The table below lists the mean nearest-neighbour distance and elastic constant C33 of 17 crystals that contain zinc. All values were calculated with PET-OMat-S+D3(BJ) in UPET.

```
crystal      structure  mean nearest-neighbour distance (Å)  C33 (GPa)
Cs2SrZnBr6        I4/m                                 2.88       35.7
Cs2ZnPbBr6        I4/m                                 2.88       37.0
ZnAl2Se4           I-4                                 2.41       70.7
Zn2TeSe          I-42d                                 2.51       72.5
MgZn3Pb2Se6       P31m                                 2.55       72.9
ZnCdHgTe3         P3m1                                 2.74       74.9
Zn4Te2SeS        P-42m                                 2.45       75.6
ZnHg2S3          I-4m2                                 2.45       79.3
ZnCdTe2           P3m1                                 2.70       81.8
ZnCu2GeSe4         I-4                                 2.40       86.8
MgZn2CdSe4        P3m1                                 2.49       97.2
Zn3CdTe2SeS       P3m1                                 2.51      101.6
Zn3Cd2SeS4         R3m                                 2.40      118.9
Zn3TeS2           P3m1                                 2.37      121.8
Mg4ZnO5         I4/mmm                                 2.10      291.9
ZnGeN2             R3m                                 1.88      302.1
Mg3ZnO4           R-3m                                 2.11      336.9
```

Crystals with a larger mean nearest-neighbour distance generally have a lower elastic constant C33, although the relation is not strict. One deviation concerns ZnCdTe2 and ZnAl2Se4. The mean nearest-neighbour distance is larger for ZnCdTe2, at 2.70 Å against 2.41 Å, but the elastic constant C33 of ZnCdTe2, 81.8 GPa, is higher than that of ZnAl2Se4, 70.7 GPa.